**Formation energy and mean nearest-neighbour distance of crystals that contain iodine**

The table lists formation energy and mean nearest-neighbour distance for 14 crystals that contain iodine, all calculated with r2SCAN in VASP 6.6.1.

```
crystal                    formation energy (eV/atom)  mean nearest-neighbour distance (Å)
Cs3Sb2I9 (P-3m1)                              -1.1920                               3.2407
Cs2HfI3Br3 (R3m)                              -1.8321                               3.0016
Tl2SnI6 (Fm-3m)                               -0.6830                               3.1240
RbSnI3 (cubic perovskite)                     -1.1128                               3.3709
CsHgIBr2 (P4/mmm)                             -1.1850                               3.0973
CsSbI4 (Cmmm)                                 -0.9260                               3.1462
Mg4IBr7 (Cm)                                  -1.7158                               2.6568
Cd2P3I (C2/c)                                 -0.3624                               2.4705
CsGeI3 (P4/mbm)                               -1.0539                               3.2040
K2SnI6 (P2_1/c)                               -1.1495                               3.0429
K2TaI6 (Fm-3m)                                -1.1497                               3.0637
Cd2Bi2S4IBr (Cm)                              -0.6887                               2.6646
Bi4Se3SI4 (Pm)                                -0.5597                               2.8655
TlAgI2 (I4/mcm)                               -0.6523                               3.0753
```

Here, knowing the formation energy of a crystal says little about its mean nearest-neighbour distance. The 4 crystals that contain bromine have a mean formation energy of -1.3554 eV/atom, the others one of -0.8841 eV/atom. Looking at the formation energy alone, the range runs from -1.8321 eV/atom for Cs2HfI3Br3 to -0.3624 eV/atom for Cd2P3I.